Densities of states near the Fermi level for crystals of space group P3m1

For 11 crystals of space group P3m1 I ran PBE calculations in GPAW. The table shows the resulting densities of states near the Fermi level. For the structures I used r2SCAN relaxations done in advance, with a different method from the one used here. The mean atomic mass column comes straight from the chemical formula, not from the calculations.

| crystal | mean atomic mass (u) | DOS within 0.2 eV of the Fermi level (states/eV per atom) |
|---|---|---|
| HfTi2CN2 | 52.37 | 0.363 |
| NbMoCN | 53.72 | 0.384 |
| MgCd2CuS4 | 55.11 | 0.417 |
| Al3Sb2N | 56.41 | 0.188 |
| ZrHfTiS6 | 56.66 | 0.352 |
| ZrTaNb2N4 | 64.25 | 0.214 |
| Zr2HfCN2 | 66.83 | 0.291 |
| GeSnC | 67.78 | 0.396 |
| HfMo2CN2 | 68.40 | 0.514 |
| SiGe5Sn2 | 78.58 | 0.086 |
| In3Sb2N | 100.33 | 0.246 |

The density of states near the Fermi level tells you little about the mean atomic mass in this table. I don't see a consistent pattern. HfMo2CN2 has the highest density of states near the Fermi level in the table at 0.514 states/eV per atom, and SiGe5Sn2 has the lowest density of states near the Fermi level at 0.086 states/eV per atom. I get a mean density of states near the Fermi level of 0.390 states/eV per atom for the 5 crystals that contain carbon and 0.251 states/eV per atom for all others.